The table below collects the bulk modulus, elastic constant C33 and Debye temperature for 7 crystals that contain oxygen, computed with LDA in the unnamed plane-wave code.

```
crystal	structure	bulk modulus (GPa)	C33 (GPa)	elastic Debye temperature (K)
TeSO6	R-3	151	391	794.13
Ba2TiRuO6	P4/mmm	204	384	586.86
Na2Li2Ta3NbO12	R3	128	249	515.37
LaNbSi2O8	I-4m2	201	457	558.90
Ca2TiRuO6	P4/mmm	215	443	658.09
CaMoO4	I4_1/a	95	146	420.09
CdO	wurtzite	112	106	200.89
```

Broadly, crystals with a higher elastic constant C33 also have a higher bulk modulus, though not every pair follows this. One exception is TeSO6 against Ba2TiRuO6: TeSO6 has the higher elastic constant C33 (391 GPa against 384 GPa), yet its bulk modulus is lower, 151 GPa against 204 GPa. Of all the crystals here, LaNbSi2O8 gives the highest elastic constant C33, 457 GPa, and CdO the lowest elastic constant C33, 106 GPa. Now TeSO6 and Ba2TiRuO6 are almost equal in elastic constant C33, 391 GPa and 384 GPa, yet their bulk modulus differs clearly, 151 GPa against 204 GPa.